This table contains the transverse speed of sound, longitudinal speed of sound, elastic constant C11 and elastic constant C33 of 15 crystals of space group P-3m1. All values were obtained from calculations with PET-MAD-S 1.6 in UPET.

\begin{tabular}{lrrrr}
\hline
crystal & transverse speed of sound (km/s) & longitudinal speed of sound (km/s) & C11 (GPa) & C33 (GPa) \\
\hline
Zr3C2 & 3.5 & 5.9 & 288.20 & 185.8 \\
YCd2Ge2 & 2.1 & 4.0 & 117.99 & 107.6 \\
TaAl5 & 2.3 & 5.3 & 176.19 & 181.3 \\
Mg6Te5Se & 2.6 & 4.4 & 89.16 & 92.7 \\
As3Se2S & 1.9 & 4.2 & 108.49 & 77.8 \\
AlCu2Pt & 2.5 & 4.7 & 238.77 & 272.9 \\
KTiS2 & 3.5 & 6.0 & 107.30 & 145.6 \\
Cs2LiGaH6 & 1.8 & 3.1 & 34.59 & 64.7 \\
Ag2AuSn & 1.3 & 3.1 & 105.21 & 135.9 \\
Ti3CN2 & 5.7 & 9.5 & 465.76 & 432.5 \\
SnP & 1.9 & 3.6 & 65.00 & 50.6 \\
Lu2ScTl9 & 1.0 & 2.3 & 71.68 & 76.3 \\
MgAl2AgAu2 & 1.9 & 3.8 & 176.56 & 110.9 \\
Ca2MgF6 & 3.3 & 6.5 & 127.01 & 140.5 \\
KTlI2 & 1.1 & 2.1 & 16.87 & 21.9 \\
\hline
\end{tabular}

The highest elastic constant C33 in the table belongs to Ti3CN2, at 432.5 GPa, while the lowest is that of KTlI2, at 21.9 GPa. A tendency can be observed for the elastic constant C11 to be higher in crystals whose elastic constant C33 is higher, though not without exceptions. The tendency does not hold for KTiS2 and MgAl2AgAu2. The elastic constant C33 is 145.6 GPa for KTiS2 and 110.9 GPa for MgAl2AgAu2, but the elastic constant C11 of KTiS2, 107.30 GPa, is lower than the 176.56 GPa of MgAl2AgAu2.